# Surface energy, minimum direct gap, ionisation energy and electron affinity across a set of films with (100) faces

Each row of the table is one of 12 films with (100) faces, and the columns give the surface energy, minimum direct gap, ionisation energy and electron affinity. These values were obtained by calculation with PBEsol in VASP 6.6.1.

| crystal | crystal structure | film | surface energy (J/m²) | minimum direct gap (eV) | ionisation energy (eV) | electron affinity (eV) |
|---|---|---|---|---|---|---|
| Sc2GeTe4(100) | I-4m2 | 11.7 Å | 0.30 | 0.7 | 4.85 | 4.4 |
| LiTaO3(100) | Cmcm | 13.2 Å | 0.18 | 3.7 | 7.77 | 4.1 |
| BaCu2S2(100) | I4/mmm | 7.7 Å | 0.73 | 0.5 | 3.78 | 3.3 |
| TiO2(100) | I4_1/amd | 3.8 Å | 0.58 | 3.1 | 7.43 | 4.8 |
| RbTlO(100) | P4/nmm | 7.6 Å | 0.13 | 1.2 | 3.65 | 2.8 |
| In5P3N2(100) | Imm2 | 3.9 Å | 0.61 | 1.7 | 5.47 | 3.9 |
| TiGeO4(100) | Imm2 | 5.6 Å | 0.17 | 4.0 | 7.98 | 4.1 |
| MgSiO3(100) | Pnma | 7.4 Å | 1.61 | 3.4 | 6.46 | 3.1 |
| HfTiO4(100) | P2_1 | 9.7 Å | 1.43 | 2.3 | 7.31 | 5.0 |
| LiLaSb2(100) | P4/nmm | 6.5 Å | 1.00 | 0.5 | 3.31 | 2.9 |
| YAgTe2(100) | P-42_1m | 3.5 Å | 0.63 | 1.0 | 5.02 | 4.2 |
| CdHgS2(100) | Pmn2_1 | 6.2 Å | 0.32 | 1.7 | 5.94 | 4.3 |

Knowing the minimum direct gap of a crystal in this table tells you little about its surface energy. Of all the crystals listed, MgSiO3(100) has the highest surface energy and RbTlO(100) the lowest surface energy, with 1.61 J/m² and 0.13 J/m².